Density of states near the Fermi level and net spin moment per atom of films with (10-10) faces, a worked exercise

Consider the following 8 films with (10-10) faces. Their density of states near the Fermi level and net spin moment per atom were calculated using SIESTA at the PBEsol level, and the results are given in the table. All geometries were taken from earlier relaxations with PBE.

```
crystal         crystal structure                   film  DOS within 0.2 eV of the Fermi level (states/eV per atom)  net moment per atom (μB)
MnCdTe2(10-10)              P-3m1                 11.0 Å                                                       0.30                      1.22
CrSb(10-10)             NiAs type                  7.0 Å                                                       0.42                      1.51
Zr2VN3(10-10)                   –  8 Å, V at the surface                                                       0.61                      0.16
NbMnAs2(10-10)              P-3m1                  9.3 Å                                                       0.73                      0.88
CoRu(10-10)                 P-3m1                  6.9 Å                                                       1.34                      0.85
Co2Rh(10-10)            CdI2 type                  6.8 Å                                                       1.38                      1.42
NiAu(10-10)                  R-3m                  6.5 Å                                                       1.60                      0.31
CoRh(10-10)                  R-3m                  5.3 Å                                                       1.61                      1.32
```

At one end of the range of net spin moments per atom stands CrSb(10-10), with 1.51 μB. At the other end is Zr2VN3(10-10), with 0.16 μB. Setting the density of states near the Fermi level against the net spin moment per atom, we find no consistent pattern in these crystals. Although NiAu(10-10) and CoRh(10-10) share practically the same density of states near the Fermi level (1.60 states/eV per atom, 1.61 states/eV per atom), their net spin moments per atom of 0.31 μB and 1.32 μB are clearly apart.